The table contains 10 films with (100) faces. For each crystal it shows the mean nearest-neighbour distance and surface energy, calculated with PET-OMAD-S in UPET 0.3.1.

```
crystal,crystal structure,film,mean nearest-neighbour distance (Å),surface energy (J/m²)
SnPb4S5(100),I4/mmm,4.2 Å,2.686,0.3
LaAl2Pd2(100),P4/nmm,6.6 Å,2.619,1.2
TiNbGe2(100),Cmmm,7.2 Å,2.603,1.8
Ga4InP5(100),Imm2,7.9 Å,2.351,0.8
Zn2CdSeS2(100),Imm2,7.9 Å,2.336,0.4
Hf5C2N3(100),R-3m,8.4 Å,2.127,3.7
TaMoC2(100),Imm2,7.4 Å,2.099,3.2
ZrTiO4(100),C2/m,15.2 Å,1.962,1.2
CaSO4(100),Cmcm,10.5 Å,1.630,0.3
Li2CN2(100),I4/mmm,3.7 Å,1.528,0.4
```

The largest mean nearest-neighbour distance in the table belongs to SnPb4S5(100) (2.686 Å), and the smallest to Li2CN2(100) (1.528 Å). For these crystals, the surface energy and the mean nearest-neighbour distance are not related in any obvious way.